### Crystals of space group Pmma that contain cobalt: lattice parameter a, density and formation energy

For this exercise we computed the lattice parameter a, density and formation energy of 7 crystals of space group Pmma that contain cobalt with PBEsol, using GPAW, and collected the results in the following table. Unlike the other columns, the mean atomic mass was not calculated but simply follows from the formula of each crystal.

```
crystal     a (Å)  mean atomic mass (u)  density (g/cm³)  formation energy (eV/atom)
CoPt       4.2605                127.01           16.226                       -0.06
CoAuSn2    5.3521                123.33           10.664                       -0.17
CoW        4.2515                121.39           15.838                        0.01
CoNiAs2    4.9439                 66.87            8.160                       -0.32
Mn2Fe3Co3  3.9341                 56.78            8.645                        0.08
Fe3Co      3.9745                 56.62            8.456                       -0.02
CoNiP2     4.8130                 44.89            6.265                       -0.54
```

As for the lattice parameter a, the two ends of the range are marked by CoAuSn2 with 5.3521 Å and by Mn2Fe3Co3 with 3.9341 Å. If you plot the lattice parameter a against the formation energy, most points follow a falling trend, so a higher formation energy usually means a smaller lattice parameter a. Not every pair follows the trend. Compare CoAuSn2 and CoNiP2: the formation energy is -0.17 eV/atom for CoAuSn2 and -0.54 eV/atom for CoNiP2, while the lattice parameter a is 5.3521 Å and 4.8130 Å, so here the lattice parameter a is larger for the crystal whose formation energy is higher.